The table lists the maximum atomic spin moment, band gap and surface energy of 7 films that contain tellurium. All values were calculated with PBEsol in GPAW 26.7.0.

| crystal | crystal structure | film | max. spin moment of an atom (μB) | band gap (eV) | surface energy (J/m²) |
|---|---|---|---|---|---|
| MnZnCdTe3(010) | Imm2 | 6.6 Å | 4.2 | 0.15 | 0.36 |
| FeTe2(001) | Pnnm | 9.6 Å | 1.9 | 0.00 | 1.12 |
| MnCdTeSe(11-20) | R3m | 8.7 Å | 4.2 | 0.26 | 0.30 |
| CrAgTe2(11-20) | P-3m1 | 8.3 Å | 3.0 | 0.00 | 0.52 |
| MnCdTe2(11-20) | P-3m1 | 4.1 Å | 4.1 | 0.45 | 0.16 |
| Fe2TeSe(100) | Pmmn | 5.8 Å | 1.6 | 0.00 | 0.85 |
| V2Te2S(11-20) | P-6m2 | 5.6 Å | 0.5 | 0.00 | 0.62 |

There is an inverse trend between the band gap and the surface energy. Crystals with a larger band gap mostly show a lower surface energy. The surface energy ranges from 0.16 J/m² for MnCdTe2(11-20) to 1.12 J/m² for FeTe2(001). The mean surface energy is 0.27 J/m² for the 3 crystals that contain cadmium. It is 0.78 J/m² for the remaining ones.